Calculated ionisation energy, band gap and electron affinity of films with (10-10) faces

This table collects calculated ionisation energy, band gap and electron affinity for 6 films with (10-10) faces, obtained with PW91 as implemented in VASP 6.6.1. Geometries come from an earlier relaxation with PBE.

| crystal | crystal structure | film | ionisation energy (eV) | band gap (eV) | electron affinity (eV) |
|---|---|---|---|---|---|
| PbS(10-10) | P6_3mc | 7.1 Å | 5.1 | 0.91 | 4.164 |
| SiC(10-10) | P6_3mc | 10.7 Å, H-capped | 5.1 | 2.59 | 2.456 |
| GaIn5P6(10-10) | P31m | 12.5 Å | 5.3 | 1.17 | 4.083 |
| Pb4SeS3(10-10) | R-3m | 6.2 Å | 4.7 | 0.30 | 4.354 |
| SiGe3(10-10) | P6_3mc | 3.5 Å, H-capped | 5.0 | 1.63 | 3.341 |
| AlN(10-10) | wurtzite | 8.1 Å | 5.7 | 2.49 | 3.188 |

The order by band gap is the exact reverse of the order by electron affinity for every crystal in the table. The band gap ranges from 0.30 eV for Pb4SeS3(10-10) to 2.59 eV for SiC(10-10).